## Crystals of space group Imm2: band gaps

The band gaps shown below were not measured but calculated, with LDA in GPAW, for 10 crystals of space group Imm2. It is important to know that the atomic positions and cell shapes came from an earlier relaxation with r2SCAN. The values of mean atomic mass are not outcomes of the calculations but follow from the formula of each crystal.

<table>
<tr><th>crystal</th><th>mean atomic mass (u)</th><th>band gap (eV)</th></tr>
<tr><td>Li2GeSe3</td><td>54</td><td>0.50</td></tr>
<tr><td>TiV2W3N6</td><td>65</td><td>0.00</td></tr>
<tr><td>CdHg2Se2S</td><td>117</td><td>0.00</td></tr>
<tr><td>B5Sb3As2</td><td>57</td><td>0.64</td></tr>
<tr><td>Ga2InAs2P</td><td>73</td><td>0.29</td></tr>
<tr><td>CdHg4S5</td><td>108</td><td>0.00</td></tr>
<tr><td>AlIn2SbAs2</td><td>88</td><td>0.00</td></tr>
<tr><td>Mg2Zn2CdO5</td><td>37</td><td>1.14</td></tr>
<tr><td>Ga2S3</td><td>47</td><td>1.26</td></tr>
<tr><td>Hf2TaC</td><td>137</td><td>0.00</td></tr>
</table>

As a rule of thumb for this table, a higher mean atomic mass mostly comes with a smaller band gap, even if not every pair of crystals follows it. Not every pair follows the trend, however. B5Sb3As2 has a higher mean atomic mass than Li2GeSe3, with 57 u compared with 54 u, but its band gap of 0.64 eV is larger than the 0.50 eV of Li2GeSe3.

Band gaps calculated with LDA are usually smaller than the measured ones. These results do not tell us whether all of the crystals can really be made. Some of them have so far appeared only in calculations.